## Calculated maximum atomic spin moment and density of states near the Fermi level of point defects in crystals that contain vanadium

The maximum atomic spin moment and density of states near the Fermi level of 7 point defects in crystals that contain vanadium were calculated with r2SCAN+rVV10 in the unnamed code and are listed below. Before these calculations, the structures had been relaxed with r2SCAN.

| crystal | crystal structure | defect | max. spin moment of an atom (μB) | DOS within 0.4 eV of the Fermi level (states/eV per atom) |
|---|---|---|---|---|
| Sr2VO4 | I4/mmm | Fe-doped, cell of 35 atoms | 3.8 | 0.19 |
| V2O3 | R-3c | Mn-doped, cell of 40 atoms | 4.0 | 0.45 |
| NbV3O8 | Cmmm | O vacancy (site 2 of 3), cell of 23 atoms | 1.4 | 0.30 |
| VWN2 | Imm2 | Mn-doped, cell of 32 atoms | 3.5 | 0.40 |
| VCrO3 | R3c | Mn-doped, cell of 40 atoms | 3.7 | 0.24 |
| VRu | CsCl type | Mn-doped, cell of 32 atoms | 3.9 | 0.95 |
| VAlCo2 | Heusler | V vacancy, cell of 31 atoms | 1.0 | 0.48 |

Maximum atomic spin moment and density of states near the Fermi level appear unrelated in these data. Mean density of states near the Fermi level: 0.29 states/eV per atom for the 4 crystals that contain oxygen, 0.61 states/eV per atom for the rest. Mn-doped VRu has the highest density of states near the Fermi level in the table, 0.95 states/eV per atom, and Fe-doped Sr2VO4 the lowest, 0.19 states/eV per atom.